# Ionisation energy, electron affinity and band gap of films with (110) faces

This table covers 21 films with (110) faces. For each, the ionisation energy, electron affinity and band gap were computed with HSEsol. VASP was used. Relaxation of the structures was done beforehand, with PBE.

```
crystal         crystal structure                    film  ionisation energy (eV)  electron affinity (eV)  band gap (eV)
Li3Sb(110)                  Fm-3m                   4.6 Å                     3.8                   2.672          1.137
NaLaO2(110)              I4_1/amd                  10.2 Å                     4.5                   1.439          3.070
SiGe(110)             zinc blende        11.9 Å, H-capped                     4.9                   3.353          1.579
InSb(110)             zinc blende                   9.4 Å                     5.0                   3.766          1.250
Ge5Sn(110)                   C2/m         7.9 Å, H-capped                     5.3                   3.333          1.927
InAs(110)             zinc blende                   4.4 Å                     5.6                   3.415          2.158
SnS(110)                     Pnma                   9.5 Å                     5.6                   4.226          1.375
InP(110)              zinc blende                   8.4 Å                     5.7                   3.805          1.897
KI(110)                 CsCl type                  15.4 Å                     5.8                   1.831          3.928
InN(110)              zinc blende                   3.6 Å                     6.1                   4.184          1.958
LiGaTe2(110)                I-42d                   9.1 Å                     6.2                   3.655          2.552
CdPdO2(110)                  Pmna                   5.3 Å                     6.2                   4.122          2.103
AlP(110)              zinc blende                   3.9 Å                     6.6                   3.549          3.036
CdS(110)              zinc blende                   8.3 Å                     6.7                   4.148          2.563
GeSe2(110)                  I-42d                  12.9 Å                     6.9                   4.529          2.331
BaCl2(110)               fluorite                   7.7 Å                     6.9                   1.215          5.715
Hf2Sn3O10(110)                  –  7 Å, Hf at the surface                     7.3                   4.171          3.118
SiO2(110)                  C222_1                  13.1 Å                     7.7                   4.487          3.169
Ge2N2O(110)                     –   9 Å, N at the surface                     7.8                   4.827          2.935
LiAgF2(110)                Pmn2_1                   8.5 Å                     7.8                   4.586          3.197
SnO2(110)                       –  7 Å, Sn at the surface                     8.0                   5.135          2.898
```

The band gap ranges from 1.137 eV for Li3Sb(110) to 5.715 eV for BaCl2(110). A tendency is seen between band gap and ionisation energy. Where the band gap is larger, the ionisation energy is mostly higher too. One exception is NaLaO2(110) compared with InN(110): NaLaO2(110) has the larger band gap of the two (3.070 eV against 1.958 eV), yet its ionisation energy is lower (4.5 eV against 6.1 eV). The same kind of deviation is also seen when KI(110) is compared with SnO2(110). A larger band gap is computed for KI(110) (3.928 eV against 2.898 eV). Even so, a lower ionisation energy is computed for KI(110) (5.8 eV) than for SnO2(110) (8.0 eV). A mean band gap of 1.816 eV is obtained for the 4 crystals that contain indium. The remaining crystals give 2.743 eV. Nearly equal band gap does not mean equal ionisation energy here. NaLaO2(110) has 3.070 eV and 4.5 eV. Hf2Sn3O10(110) has 3.118 eV and 7.3 eV.